Below are the maximum gap near the Fermi level and distance to the site's neighbours of 13 gallium-doped crystals. They were calculated with r2SCAN. The program was the unnamed code.

```
crystal     crystal structure                      defect  max. gap near the Fermi level (eV)  mean distance to neighbours (Å)
SiO2                   P3_221  Ga-doped, cell of 27 atoms                               5.918                           1.8081
AlN                  wurtzite  Ga-doped, cell of 72 atoms                               4.785                           1.9416
Si3SnO8                  Immm  Ga-doped, cell of 48 atoms                               4.408                           1.9509
AlBiO3                    R3c  Ga-doped, cell of 40 atoms                               3.442                           1.9819
BeAg2SiS4                 I-4  Ga-doped, cell of 40 atoms                               2.661                           2.2722
CdSnO3                   Pnma  Ga-doped, cell of 40 atoms                               1.627                           2.0112
CdS                  wurtzite  Ga-doped, cell of 36 atoms                               1.540                           2.3782
BeCdGe2P4                 I-4  Ga-doped, cell of 40 atoms                               1.303                           2.3753
MgZn4CdO6                  Cm  Ga-doped, cell of 24 atoms                               1.106                           1.8955
Zn2Cd2HgS5                R3m  Ga-doped, cell of 40 atoms                               0.747                           2.4106
Cd2TeSe                 P-4m2  Ga-doped, cell of 32 atoms                               0.729                           2.6512
SiGe                     P2_1  Ga-doped, cell of 32 atoms                               0.544                           2.4161
Ge3Sn                    P3m1  Ga-doped, cell of 36 atoms                               0.217                           2.4910
```

The distance to the site's neighbours ranges from 1.8081 Å for Ga-doped SiO2 to 2.6512 Å for Ga-doped Cd2TeSe. Crystals with a larger maximum gap near the Fermi level mostly have a smaller distance to the site's neighbours. Ga-doped BeAg2SiS4 and Ga-doped MgZn4CdO6 go against this tendency. The maximum gap near the Fermi level of Ga-doped BeAg2SiS4 is larger, at 2.661 eV against 1.106 eV. Yet its distance to the site's neighbours is larger, at 2.2722 Å against 1.8955 Å. 5 crystals in the table contain oxygen. Their mean distance to the site's neighbours is 1.9295 Å. The mean for the other crystals is 2.3670 Å.